Listed are 7 crystals with the hcp structure. For each, mean nearest-neighbour distance and lattice parameter c were calculated with PET-OMat-S, using UPET 0.3.1.

| crystal | mean nearest-neighbour distance (Å) | c (Å) |
|---|---|---|
| Ca | 3.904 | 6.420 |
| Bi | 3.510 | 5.702 |
| Tm | 3.447 | 5.528 |
| Lu | 3.425 | 5.519 |
| In | 3.385 | 5.503 |
| Nb | 2.880 | 5.253 |
| Fe | 2.407 | 3.883 |

Ordering the table by mean nearest-neighbour distance gives the same sequence as ordering it by lattice parameter c, without exception.